The following 7 vanadium-doped crystals that contain sulfur are listed with their substitution energy, change in volume per atom and distance to the site's neighbours, as calculated in the unnamed code with PBEsol.

| crystal | crystal structure | defect | substitution energy (eV) | change in volume (%) | mean distance to neighbours (Å) |
|---|---|---|---|---|---|
| Nb3S4 | P6_3/m | V-doped, cell of 28 atoms | 0.4 | -1.156 | 2.53 |
| TiS | NiAs type | V-doped, cell of 36 atoms | 1.1 | -0.608 | 2.42 |
| ZnS | wurtzite | V-doped, cell of 48 atoms | 1.6 | 0.301 | 2.35 |
| CuSbS2 | Pnma | V-doped, cell of 32 atoms | 0.3 | 0.123 | 2.30 |
| Cu2SiS3 | Cc | V-doped, cell of 36 atoms | -0.3 | 0.431 | 2.23 |
| BeAg2SnS4 | I-4 | V-doped, cell of 32 atoms | -0.7 | -2.275 | 2.22 |
| SrSO3 | P2_1/m | V-doped, cell of 30 atoms | -1.0 | 1.680 | 1.71 |

Of the crystals listed, V-doped ZnS has the highest substitution energy and V-doped SrSO3 the lowest. Crystals with a larger distance to the site's neighbours mostly have a higher substitution energy as well. The tendency does not hold for V-doped Nb3S4 and V-doped ZnS. Although the distance to the site's neighbours of V-doped Nb3S4 (2.53 Å) is larger than that of V-doped ZnS (2.35 Å), its substitution energy (0.4 eV) is lower than that of V-doped ZnS (1.6 eV). The energies given are for neutral defects, with the pure elements as the source and sink of exchanged atoms.